This page lists the volume per atom, elastic constant C44, elastic constant C13 and Young's modulus of 18 crystals that contain nitrogen. I calculated all values with PBEsol in GPAW 26.7.0.

\begin{tabular}{lrrrrr}
\hline
crystal & structure & volume per atom (Å³) & C44 (GPa) & C13 (GPa) & Young's modulus (GPa) \\
\hline
TiNbCN & P4/mmm & 10.2 & 170 & 125.7 & 494.8 \\
ZrNbCN & P4/mmm & 11.4 & 161 & 102.8 & 468.6 \\
Cr2FeRuN & P4/mmm & 10.5 & 153 & 167.6 & 456.8 \\
Zr3HfN4 & P4/mmm & 11.7 & 128 & 114.7 & 418.7 \\
Sc5InN6 & P4/mmm & 11.4 & 152 & 114.3 & 361.5 \\
ZrWN & P3m1 & 13.7 & 110 & 178.3 & 322.0 \\
CaTaNO2 & P4/mmm & 12.7 & 97 & 92.8 & 305.9 \\
TaWN & P3m1 & 12.6 & 111 & 288.9 & 277.6 \\
ZnSiN2 & P3m1 & 10.5 & 74 & 92.6 & 242.4 \\
MgSiN2 & I-42d & 10.7 & 166 & 156.3 & 242.1 \\
HfRuN2 & P4/mmm & 10.6 & 34 & 139.7 & 236.7 \\
MgPbN2 & R-3m & 12.3 & 81 & 57.0 & 234.7 \\
CdGeN2 & I-42d & 13.0 & 103 & 138.0 & 185.2 \\
AlIn3N4 & P3m1 & 14.2 & 53 & 97.8 & 162.3 \\
MgSnN2 & P3m1 & 14.0 & 48 & 71.6 & 148.9 \\
YAlN2 & P3m1 & 14.0 & 37 & 114.5 & 116.6 \\
Co2NCl & P-4m2 & 12.2 & 13 & 97.8 & 86.9 \\
AlNO4 & I-4 & 10.9 & 33 & 43.2 & 68.6 \\
\hline
\end{tabular}

Of all entries, TiNbCN has the highest elastic constant C44, at 170 GPa, and Co2NCl has the lowest, at 13 GPa. On the whole, elastic constant C44 rises with Young's modulus in this table, with some exceptions. One case against the trend: for Zr3HfN4 the Young's modulus is 418.7 GPa and the elastic constant C44 is 128 GPa, for MgSiN2 the Young's modulus is 242.1 GPa and the elastic constant C44 is 166 GPa. The higher Young's modulus here comes with the lower elastic constant C44.